## Crystals of space group C2/m: band gaps

The entries in the table are the band gaps of 8 crystals of space group C2/m, computed with WC in FLEUR MaX-R8.1. These calculations start from structures relaxed with PBE+D3(BJ), not with the method used for the properties themselves. The mean atomic mass is simply obtained from the formula, whereas the other values come from the calculations.

| crystal | mean atomic mass (u) | band gap (eV) |
|---|---|---|
| Mg2ZnCl6 | 36 | 4.5 |
| MgZnCl4 | 39 | 4.3 |
| MgCdCl4 | 46 | 3.8 |
| InAgCl4 | 61 | 1.7 |
| HfSnS4 | 71 | 0.0 |
| InAuCl4 | 76 | 0.8 |
| Se | 79 | 0.0 |
| As2Te2Se | 97 | 0.0 |

There is a general tendency in the table for the band gap to be smaller when the mean atomic mass is higher. InAuCl4 and HfSnS4 go against this trend. InAuCl4 has the higher mean atomic mass of the two (76 u against 71 u), yet its band gap, 0.8 eV, is larger than that of HfSnS4, 0.0 eV. Among the entries, 3 crystals contain magnesium. Their band gap averages 4.2 eV, while the others average 0.5 eV.